Computed maximum shift of a host atom, outward shift of the neighbours and maximum gap near the Fermi level for point defects in crystals that contain oxygen

This memo covers 14 point defects in crystals that contain oxygen. Their maximum shift of a host atom, outward shift of the neighbours and maximum gap near the Fermi level come from PBE calculations run in the unnamed code and are given in the table that follows.

| crystal | crystal structure | defect | max. shift of a host atom (Å) | mean outward shift of neighbours (Å) | max. gap near the Fermi level (eV) |
|---|---|---|---|---|---|
| Ga3InCd2O8 | R-3m | Ga-on-Cd antisite, cell of 28 atoms | 0.28 | −0.2 | 1.00 |
| MgZn4O5 | R3m | O vacancy (site 1 of 5), cell of 29 atoms | 0.17 | −0.1 | 0.75 |
| MnO | R-3m | O vacancy, cell of 27 atoms | 0.10 | −0.1 | 0.59 |
| CaCrO4 | I4_1/amd | Cr-on-Ca antisite, cell of 36 atoms | 0.38 | 0.0 | 1.42 |
| MgO | wurtzite | O vacancy, cell of 47 atoms | 0.04 | 0.0 | 1.95 |
| AlCuO2 | P6_3/mmc | Al-on-Cu antisite, −2.4% biaxial strain in the (0001) plane, cell of 32 atoms | 0.03 | 0.0 | 0.64 |
| Li2ZnSeO | P4/mmm | Se-on-Zn antisite, cell of 40 atoms | 0.35 | 0.0 | 0.23 |
| GaCuO2 | P6_3/mmc | Cu vacancy, cell of 31 atoms | 0.06 | 0.1 | 1.01 |
| SrWO4 | I4_1/a | O vacancy, cell of 23 atoms | 0.25 | 0.1 | 2.51 |
| SrCeO3 | P3m1 | Sr vacancy, −1.5% biaxial strain in the (0001) plane, cell of 44 atoms | 0.23 | 0.1 | 1.71 |
| Mg3Zn2O5 | R-3m | Mg vacancy (site 2 of 2), cell of 39 atoms | 0.17 | 0.1 | 2.57 |
| Na2TaNbO6 | R3 | Nb vacancy, cell of 39 atoms | 0.30 | 0.2 | 3.08 |
| La4Ti5Te3O24 | P1 | Ti vacancy (site 1 of 5), cell of 35 atoms | 0.58 | 0.2 | 1.83 |
| MgZnO2 | Cmmm | Mg vacancy, cell of 31 atoms | 0.30 | 0.2 | 1.95 |

Of the crystals listed, the Nb vacancy in Na2TaNbO6 has the largest maximum gap near the Fermi level (3.08 eV) and the Se-on-Zn antisite in Li2ZnSeO has the smallest maximum gap near the Fermi level (0.23 eV). In most rows, a larger maximum gap near the Fermi level is paired with a larger outward shift of the neighbours. Treat this as a tendency, not a rule. When the Ga-on-Cd antisite in Ga3InCd2O8 and the Se-on-Zn antisite in Li2ZnSeO are compared, the tendency is reversed: the Ga-on-Cd antisite in Ga3InCd2O8 has the larger maximum gap near the Fermi level, 1.00 eV against 0.23 eV, yet its outward shift of the neighbours is smaller, −0.2 Å against 0.0 Å.